Crystals of space group Pmn2_1 that contain germanium: density of states near the Fermi level and formation energy

Here we look at 7 crystals of space group Pmn2_1 that contain germanium. For each of them the table gives the density of states near the Fermi level and formation energy, calculated with PBE in VASP 6.6.1.

\begin{tabular}{lrr}
\hline
crystal & DOS within 0.2 eV of the Fermi level (states/eV per atom) & formation energy (eV/atom) \\
\hline
Pt2SiGe & 0.2 & -0.56 \\
NiPtGe2 & 0.3 & -0.38 \\
Pt2GePb & 0.4 & -0.30 \\
ZnAuGe2 & 0.4 & 0.11 \\
ZrTaSiGe & 0.4 & -0.35 \\
CoCuGe2 & 0.5 & -0.05 \\
HfTaSiGe & 0.5 & -0.29 \\
\hline
\end{tabular}

There is a tendency in the table for the density of states near the Fermi level to be higher where the formation energy is higher. The tendency is not without exceptions. Compare ZnAuGe2 with HfTaSiGe: the formation energy of ZnAuGe2, 0.11 eV/atom, is higher than the -0.29 eV/atom of HfTaSiGe, and yet the density of states near the Fermi level of ZnAuGe2, 0.4 states/eV per atom, is lower than that of HfTaSiGe, 0.5 states/eV per atom. On average, the formation energy is -0.41 eV/atom for the 3 crystals that contain platinum and -0.14 eV/atom for the rest.